The table lists density of states near the Fermi level and surface energy for 8 films with (101) faces that contain ruthenium, calculated with PBEsol in the unnamed code.

| crystal | crystal structure | film | DOS within 0.2 eV of the Fermi level (states/eV per atom) | surface energy (J/m²) |
|---|---|---|---|---|
| Sc3AuRu2(101) | P4/mmm | 12.3 Å | 0.54 | 2.17 |
| Al5Co4Ru(101) | P4/mmm | 11.2 Å | 0.63 | 3.02 |
| Ti4AlRu5(101) | P4/mmm | 8.9 Å | 0.46 | 3.20 |
| Al3CuRu2(101) | P4/mmm | 11.4 Å | 0.47 | 2.71 |
| NiRuSi4(101) | P4/mmm | 9.5 Å | 0.52 | 1.39 |
| Ti5Ru4W(101) | P4/mmm | 9.0 Å | 0.66 | 3.14 |
| Ti4NbRu5(101) | P4/m | 5.6 Å | 0.88 | 3.04 |
| Nb8Ru(101) | I4/mmm | 6.1 Å | 1.16 | 2.86 |

A relation between surface energy and density of states near the Fermi level cannot be made out from these values.